Results for crystals that contain lithium: density, formation energy and effective electron mass

We calculate density, formation energy and effective electron mass for 12 crystals that contain lithium with SCAN, running VASP 6.6.1, and list the results below.

| crystal | structure | density (g/cm³) | formation energy (eV/atom) | electron mass (mₑ) |
|---|---|---|---|---|
| NaLiO | P6_3/mmc | 2.493 | -1.690 | 0.45 |
| NaLi2As | Heusler | 2.861 | -0.700 | 0.30 |
| Li2Be2SbAs | P-6m2 | 3.604 | -0.347 | 0.25 |
| RbLi2Sb | Heusler | 3.621 | -0.496 | 0.42 |
| CsLi2Sb | Heusler | 3.937 | -0.398 | 0.38 |
| Li2AlRhO4 | P-3m1 | 4.050 | -2.055 | 0.89 |
| Li2GaRhO4 | P-3m1 | 4.638 | -1.676 | 0.41 |
| Li2SbAsO6 | R-3 | 4.893 | -1.825 | 0.47 |
| Li2InRhO4 | P-3m1 | 4.902 | -1.603 | 0.44 |
| KLiTaNbO6 | R3 | 5.544 | -2.788 | 1.24 |
| Li2PbO2 | C2/c | 5.928 | -1.611 | 0.64 |
| LiTaO3 | R3c | 7.487 | -2.974 | 1.25 |

The effective electron mass and the formation energy tend to move in opposite directions: a larger effective electron mass usually comes with a lower formation energy. Compare Li2InRhO4 with Li2GaRhO4: the effective electron mass of Li2InRhO4 is larger (0.44 mₑ against 0.41 mₑ), and still its formation energy is higher, at -1.603 eV/atom against -1.676 eV/atom. One more counterexample comes from Li2PbO2 and NaLiO. For effective electron mass, we get 0.64 mₑ for Li2PbO2 and 0.45 mₑ for NaLiO. For formation energy, we get -1.611 eV/atom for Li2PbO2 and -1.690 eV/atom for NaLiO. So Li2PbO2 has the larger effective electron mass but the higher formation energy. We split the table: 8 crystals contain oxygen and average 0.72 mₑ for the effective electron mass, the remaining ones 0.34 mₑ. The effective electron mass is largest for LiTaO3 (1.25 mₑ) and smallest for Li2Be2SbAs (0.25 mₑ). We follow one element down its group while the rest stays fixed: Li2AlRhO4 0.89 mₑ, Li2GaRhO4 0.41 mₑ, Li2InRhO4 0.44 mₑ. The effective electron mass shows no steady trend.